## Electron affinity, band gap and ionisation energy for a set of films that contain chlorine

We computed the electron affinity, band gap and ionisation energy of 10 films that contain chlorine with HSE06@PBE in GPAW 26.7.0. The values are listed below. We did not relax the structures again. They had already been relaxed with r2SCAN.

| crystal | crystal structure | film | electron affinity (eV) | band gap (eV) | ionisation energy (eV) |
|---|---|---|---|---|---|
| PbCl2(010) | Pnma | 4.5 Å | 3.660 | 4.3 | 7.927 |
| LiCl(110) | rock salt | 10.7 Å | 1.327 | 6.4 | 7.707 |
| CsClO3(11-20) | R3m | 9.5 Å | 0.783 | 6.6 | 7.385 |
| KCl(110) | rock salt | 11.0 Å | 1.188 | 5.6 | 6.781 |
| CsICl2(10-10) | R-3m | 7.2 Å | 3.347 | 3.3 | 6.675 |
| CsGeCl3(11-20) | R3m | 11.6 Å | 2.600 | 3.6 | 6.230 |
| Li2HCl(11-20) | R-3m | 11.6 Å | 1.540 | 4.6 | 6.150 |
| CsTlICl(110) | P4mm | 10.3 Å | 1.897 | 3.5 | 5.435 |
| InCl(001) | Cmcm | 20.3 Å | 3.152 | 2.1 | 5.235 |
| Ba2PCl(11-20) | R-3m | 9.2 Å | 1.599 | 1.8 | 3.434 |

Among the crystals in the table, PbCl2(010) has the highest ionisation energy (7.927 eV) and Ba2PCl(11-20) has the lowest ionisation energy (3.434 eV). In most cases, a higher ionisation energy goes together with a larger band gap.

PbCl2(010) is an exception to this trend: its ionisation energy is higher than that of CsClO3(11-20) (7.927 eV against 7.385 eV), yet its band gap is smaller (4.3 eV against 6.6 eV). The tendency is broken again by CsICl2(10-10) and Li2HCl(11-20). For CsICl2(10-10) we find a higher ionisation energy than for Li2HCl(11-20), namely 6.675 eV against 6.150 eV, and yet a band gap of 3.3 eV, which is smaller than the 4.6 eV found for Li2HCl(11-20). Although the ionisation energy of KCl(110) (6.781 eV) is close to that of CsICl2(10-10) (6.675 eV), the two differ clearly in band gap, with 5.6 eV and 3.3 eV.